**Calculated values: elastic constant C11, lattice parameter a and longitudinal speed of sound of crystals with the rock-salt structure that contain phosphorus**

We calculated the elastic constant C11, lattice parameter a and longitudinal speed of sound of 6 crystals with the rock-salt structure that contain phosphorus with PET-MAD-S 1.6 in UPET 0.3.1. The table collects the results. Mean atomic masses are taken from the formulas, not from the calculations.

| crystal | C11 (GPa) | a (Å) | longitudinal speed of sound (km/s) | mean atomic mass (u) |
|---|---|---|---|---|
| LaP | 182.8 | 6.0260 | 5.26 | 84.9 |
| YP | 201.6 | 5.6888 | 6.10 | 59.9 |
| SnP | 151.3 | 5.5500 | 4.67 | 74.8 |
| InP | 158.2 | 5.4917 | 4.97 | 72.9 |
| GaP | 182.2 | 5.1111 | 5.84 | 50.3 |
| TiP | 314.8 | 4.9902 | 7.32 | 39.4 |

Of all entries, TiP has the highest elastic constant C11 and SnP the lowest elastic constant C11, with 314.8 GPa and 151.3 GPa. In general, the elastic constant C11 is higher for crystals whose longitudinal speed of sound is higher. GaP runs against this tendency: its longitudinal speed of sound is higher than that of LaP (5.84 km/s vs. 5.26 km/s), but its elastic constant C11 is lower (182.2 GPa vs. 182.8 GPa).